**Table of Poisson's ratio, volume per atom and Debye temperature for crystals of four elements**

For 9 crystals of four elements I give here the Poisson's ratio, volume per atom and Debye temperature. The values come from my own calculations with PET-OMat-S, run in UPET.

| crystal | structure | Poisson's ratio | volume per atom (Å³) | elastic Debye temperature (K) |
|---|---|---|---|---|
| Co3PtSi3Ge | R3 | 0.3424 | 12.20 | 398.3 |
| Mg3Hg2Se3S2 | R3m | 0.3457 | 26.91 | 203.9 |
| Mg3HgSe2S2 | Cm | 0.3482 | 25.83 | 228.9 |
| Cd6Te3SeS2 | P31m | 0.3520 | 31.69 | 168.6 |
| Al3CoPtRh | Immm | 0.3302 | 13.35 | 388.5 |
| ZrTi6C2N5 | Cm | 0.2302 | 10.21 | 834.2 |
| MnFe2Ni5Pt4 | Pmmm | 0.2868 | 12.93 | 364.0 |
| AlInCu2Te4 | I-4 | 0.3082 | 29.54 | 206.4 |
| AlGa2B3N6 | Cm | 0.2646 | 8.64 | 860.3 |

The Poisson's ratio ranges from 0.2302 for ZrTi6C2N5 to 0.3520 for Cd6Te3SeS2. Where one crystal has a higher Debye temperature than another, its Poisson's ratio is usually lower. The Poisson's ratio of Co3PtSi3Ge is higher than that of MnFe2Ni5Pt4 (0.3424 against 0.2868), even though Co3PtSi3Ge has the higher Debye temperature (398.3 K against 364.0 K). The 3 crystals that contain selenium have a mean Poisson's ratio of 0.3486. The others average 0.2937.